Computed net spin moments per atom of crystals of four elements

Calculated here with r2SCAN in VASP: net spin moments per atom of 15 crystals of four elements, one row per crystal. For the structures, a prior PBE relaxation was used. The column for mean atomic mass is fixed by each formula and was not calculated.

| crystal | structure | net moment per atom (μB) | mean atomic mass (u) |
|---|---|---|---|
| PrInPdO4 | I4mm | 0.251 | 60.9 |
| Sc2TiBiO6 | R3 | 0.100 | 44.3 |
| Sr2ZrRuO6 | I4/m | 0.200 | 46.4 |
| Ba2MnSnO6 | P-3m1 | 0.300 | 54.4 |
| Zr2HfMoO8 | P-4m2 | 0.167 | 48.7 |
| LiMnFeO4 | Imma | 1.113 | 26.0 |
| ZrMn2SnO6 | R3 | 0.000 | 41.6 |
| SrCaRu2O6 | I-42m | 0.401 | 42.6 |
| Ba2NbFeO6 | Amm2 | 0.472 | 51.9 |
| K2OsI5Br | I4mm | 0.222 | 109.2 |
| CaLi3MnP3 | R-3 | 0.000 | 26.1 |
| Sr3ZrMoO7 | I4mm | 0.144 | 46.8 |
| Ba2NbFeO6 | P4/mmm | 0.474 | 51.9 |
| ZrCrCN | R3m | 0.673 | 42.3 |
| ZrCrAgSe4 | P2/m | 0.429 | 81.0 |

The 3 crystals that contain iron have a mean net spin moment per atom of 0.686 μB, against 0.241 μB for the rest. Plotted against each other, net spin moment per atom and mean atomic mass scatter without a clear trend in this set.